### Values of Young's modulus, elastic constant C44 and transverse speed of sound in crystals of space group P4/mmm

The table lists the Young's modulus, elastic constant C44 and transverse speed of sound of 12 crystals of space group P4/mmm, calculated with PBE in the unnamed code.

```
crystal     Young's modulus (GPa)  C44 (GPa)  transverse speed of sound (km/s)
V2SiC                         231         52                              4.22
Nb2SiC                        279         74                              4.09
Sr2GaSbO6                     220         84                              3.85
CaMgZr2P4                     140         43                              3.78
MgZnS2                        120         52                              3.61
KLaHf2O6                      228         74                              3.49
MnFe6Co                       245        129                              3.41
Hf3NbO8                       275         65                              3.30
ZrTiPb2O6                     214         77                              3.24
GaInS2                         63         22                              2.19
NaBi                           38         11                              1.50
La2TlCdAg4                     31         11                              1.11
```

Where the Young's modulus is higher, the elastic constant C44 is usually higher too. Hf3NbO8 has a higher Young's modulus than Sr2GaSbO6, 275 GPa against 220 GPa, but a lower elastic constant C44, 65 GPa against 84 GPa. This runs against the trend. Of the entries, 4 contain oxygen. Their mean Young's modulus is 234 GPa, compared with 143 GPa for the remainder. The highest Young's modulus belongs to Nb2SiC and the lowest Young's modulus to La2TlCdAg4.